# Table of Young's modulus, effective electron mass, transverse speed of sound and formation energy for crystals that contain silver

The table lists Young's modulus, effective electron mass, transverse speed of sound and formation energy for 8 crystals that contain silver, calculated with PBE+D3(BJ) in SIESTA 5.4.2.

| crystal | structure | Young's modulus (GPa) | electron mass (mₑ) | transverse speed of sound (km/s) | formation energy (eV/atom) |
|---|---|---|---|---|---|
| K4AgAuP2 | C2/m | 38.9 | 0.3 | 1.92 | -0.45 |
| KAgSiF6 | F-43m | 38.0 | 0.6 | 2.04 | -2.64 |
| LiAgCl2 | R-3m | 36.9 | 0.4 | 1.82 | -1.32 |
| Mg3Ag2S4 | P-43m | 32.6 | 0.2 | 1.84 | -0.92 |
| KAgGeF6 | F-43m | 27.5 | 0.5 | 1.67 | -2.25 |
| Mg3Ag2Te4 | P-43m | 24.0 | 0.1 | 1.34 | -0.46 |
| KAgSnF6 | F-43m | 18.8 | 0.5 | 1.35 | -2.26 |
| Mg3Ag2Se4 | P-43m | 12.1 | 0.1 | 0.98 | -0.75 |

Of all entries, KAgSiF6 has the highest transverse speed of sound (2.04 km/s) and Mg3Ag2Se4 the lowest transverse speed of sound (0.98 km/s). There is a tendency for the transverse speed of sound to be higher in crystals whose Young's modulus is higher.

The tendency does not hold for K4AgAuP2 and KAgSiF6. The Young's modulus of K4AgAuP2 is higher, at 38.9 GPa against 38.0 GPa, but its transverse speed of sound is lower: 1.92 km/s against 2.04 km/s. Replacing one element by its heavier group neighbours, as in KAgSiF6 2.04 km/s, KAgGeF6 1.67 km/s, KAgSnF6 1.35 km/s, decreases the transverse speed of sound each time. Averaged over the 3 crystals that contain magnesium, the transverse speed of sound is 1.39 km/s, against 1.76 km/s for the rest. Keep in mind that these calculations say nothing about whether every crystal here can actually be made. Some exist only on paper.